This table gives 6 crystals of space group P2_12_12_1 and their density, lattice parameter b and mean nearest-neighbour distance. All values come from PBEsol calculations run in GPAW.

```
crystal,density (g/cm³),b (Å),mean nearest-neighbour distance (Å)
PbF2,7.7,5.170,2.311
PdSeS,6.1,5.719,2.280
SnF2,5.0,5.065,2.107
NaAs,3.4,6.189,2.706
LuAgSe2,8.0,6.602,2.682
GeF2,3.9,4.917,1.896
```

The table shows a tendency. The larger the lattice parameter b, the larger the mean nearest-neighbour distance, in most cases. The tendency does not hold for PdSeS and PbF2. The lattice parameter b of PdSeS is larger: 5.719 Å against 5.170 Å. But its mean nearest-neighbour distance is smaller: 2.280 Å against 2.311 Å. Only one element changes in the series GeF2 4.917 Å, SnF2 5.065 Å, PbF2 5.170 Å. Each step down the group raises the lattice parameter b.